Table of density, maximum zone-centre phonon frequency without LO shift and band gap for crystals that contain chlorine

Each row of the table is one of 10 crystals that contain chlorine, with its density, maximum zone-centre phonon frequency without LO shift and band gap as obtained from PBE+D3(BJ) calculations in VASP.

```
crystal             density (g/cm³)  max. phonon at Γ, no LO shift (cm⁻¹)  band gap (eV)
HfTiN2Cl2 (P2_1/m)            5.032                                 783.0            1.1
TiZnCl2O2 (Pmm2)              3.585                                 534.5            2.2
AlCl3 (C2/m)                  2.483                                 441.5            5.1
TaBiCl8 (P2)                  3.822                                 394.3            2.3
Mg2BrCl3 (P3m1)               2.818                                 381.1            4.6
WMoP2Cl2 (P-6m2)              6.709                                 339.3            0.0
ZnCl2 (I-42d)                 3.080                                 295.0            4.0
BiCl3 (C2/m)                  4.170                                 239.8            3.1
Au2ICl (P4mm)                 9.188                                 180.0            0.0
CsCl (CsCl type)              3.957                                  90.0            5.2
```

In this table, a larger band gap mostly goes along with a lower density. ZnCl2 and CsCl are one counterexample. The band gap of CsCl (5.2 eV) is larger than that of ZnCl2 (4.0 eV), but the density of CsCl (3.957 g/cm³) is higher than that of ZnCl2 (3.080 g/cm³). A further exception concerns BiCl3 and TiZnCl2O2. BiCl3 has the larger band gap of the two (3.1 eV against 2.2 eV), yet its density of 4.170 g/cm³ is higher than the 3.585 g/cm³ of TiZnCl2O2. Looking at the density column, Au2ICl comes out on top with 9.188 g/cm³ and AlCl3 at the bottom with 2.483 g/cm³.